Densities of states near the Fermi level of crystals that contain nitrogen from calculation

Calculations with r2SCAN in VASP provided the densities of states near the Fermi level of the 13 crystals that contain nitrogen listed here. All calculations start from structures relaxed with LDA. Unlike the other columns, the mean atomic mass requires no calculation beyond the formula.

\begin{tabular}{lrr}
\hline
crystal & DOS within 0.2 eV of the Fermi level (states/eV per atom) & mean atomic mass (u) \\
\hline
In4As3N (Pmm2) & 0.029 & 87.3 \\
Nb2VN3 (P-6m2) & 0.115 & 46.5 \\
CdSnN2 (R3m) & 0.124 & 64.8 \\
HfNbN2 (P-3m1) & 0.237 & 74.9 \\
NbAlN2 (P-3m1) & 0.265 & 37.0 \\
ZrHf4N5 (I4/mmm) & 0.289 & 87.5 \\
TaNbW2CN3 (P4mm) & 0.327 & 86.9 \\
TaNbCr2CN3 (P4mm) & 0.335 & 54.0 \\
HfTaNb2N4 (P2/m) & 0.366 & 75.2 \\
Hf3MoN2 (Imm2) & 0.465 & 109.9 \\
Mn6GaAgN2 (Fm-3m) & 0.585 & 53.5 \\
V3CN2 (R32) & 0.608 & 32.1 \\
Ru3WN4 (P-3m1) & 0.930 & 67.9 \\
\hline
\end{tabular}

No clear link between the mean atomic mass and the density of states near the Fermi level is apparent in these data. Of the crystals listed, Ru3WN4 has the highest density of states near the Fermi level (0.930 states/eV per atom) and In4As3N the lowest (0.029 states/eV per atom).